**Calculated mean nearest-neighbour distance, density and formation energy for crystals that contain vanadium**

Below are the mean nearest-neighbour distance, density and formation energy of 9 crystals that contain vanadium. None of these numbers are measured. They come from PBE calculations done in CP2K 2026.2.

```
crystal,mean nearest-neighbour distance (Å),density (g/cm³),formation energy (eV/atom)
VPt2Si (P2_1/m),2.456,13.0,-0.435
TaVC (P3m1),2.093,10.8,-0.558
V2CoRhGe2 (Pmn2_1),2.437,8.2,-0.280
VMoN2 (P4/mmm),2.123,7.6,-0.541
NbVC2 (C2/m),2.124,6.8,-0.503
Sr2VBiO6 (I4/m),2.093,6.1,-2.251
TiTaV2Si8 (C222),2.507,5.6,-0.472
VBiSe4 (Cmcm),2.369,4.8,-0.334
V3IrO6 (R3m),1.763,3.5,-1.525
```

In most cases, a crystal whose formation energy is higher also has a mean nearest-neighbour distance that is larger. An example that does not fit is V2CoRhGe2 against TiTaV2Si8: -0.280 eV/atom against -0.472 eV/atom in formation energy, but 2.437 Å against 2.507 Å in mean nearest-neighbour distance, so the mean nearest-neighbour distance of V2CoRhGe2 is smaller. Looking at the formation energy, the range runs from -2.251 eV/atom for Sr2VBiO6 up to -0.280 eV/atom for V2CoRhGe2.